## Computed values of volume per atom and density for elemental crystals

Every value in the table below is a calculated one: VASP was used with revPBE+D3(BJ) to obtain the volume per atom and density of 12 elemental crystals.

| crystal | structure | volume per atom (Å³) | density (g/cm³) |
|---|---|---|---|
| Si | P6_3/mmc | 19.58 | 2.38 |
| Si | diamond | 19.58 | 2.38 |
| Si | I4_1/amd | 14.29 | 3.26 |
| Ge | P4/mmm | 25.57 | 4.72 |
| I | Fmmm | 36.07 | 5.84 |
| As | R-3m | 20.14 | 6.18 |
| Ga | C2/c | 17.88 | 6.47 |
| Ge | P6/mmm | 18.19 | 6.63 |
| Ge | Cmcm | 18.07 | 6.67 |
| Te | P3_121 | 31.03 | 6.83 |
| Sn | I4_1/amd | 26.79 | 7.36 |
| Ir | hcp | 14.08 | 22.67 |

The volume per atom and the density seem to vary independently in this set of crystals, with no clear pattern linking them. The relation we use throughout is simple. Density is the mean atomic mass over the volume per atom, and with units of u and Å³ the result must be multiplied by 1.6605 to give g/cm³. Of all the crystals in the table, I has the largest volume per atom, at 36.07 Å³, and Ir the smallest volume per atom, at 14.08 Å³.